### Density of states near the Fermi level and work function of films with (100) faces that contain silicon

Each row is one of 10 films with (100) faces that contain silicon, and the columns give its density of states near the Fermi level and work function as calculated with r2SCAN using VASP. Before these calculations, the structures had been relaxed with a different method, PBEsol.

```
crystal,crystal structure,film,DOS within 0.2 eV of the Fermi level (states/eV per atom),work function (eV)
Pt2SiGe(100),Pmma,7.3 Å,0.24,5.0
PdSi(100),Pnma,11.1 Å,0.36,4.9
Co2NiSi6(100),I4/mmm,3.8 Å,0.43,4.8
TiWSi2Ge2(100),C2,4.2 Å,0.55,4.7
CoNiSiGe(100),P2_1,4.5 Å,0.58,4.7
ZrCuSi2(100),P4/nmm,3.7 Å,0.62,4.6
TiVSi2Ge2(100),C2,6.3 Å,0.63,4.3
Ti2SiGe3(100),C2,6.4 Å,0.60,4.3
LaIrSi3(100),I4mm,8.5 Å,0.44,4.1
CaSi(100),Cmcm,6.7 Å,0.74,3.6
```

Crystals with a larger work function mostly have a lower density of states near the Fermi level. Not every pair follows this. For ZrCuSi2(100) and LaIrSi3(100) the work function is 4.6 eV and 4.1 eV, and the density of states near the Fermi level is 0.62 states/eV per atom and 0.44 states/eV per atom, so ZrCuSi2(100) has the larger work function but the higher density of states near the Fermi level. Start with the extremes: the density of states near the Fermi level is highest for CaSi(100), at 0.74 states/eV per atom, and lowest for Pt2SiGe(100), at 0.24 states/eV per atom.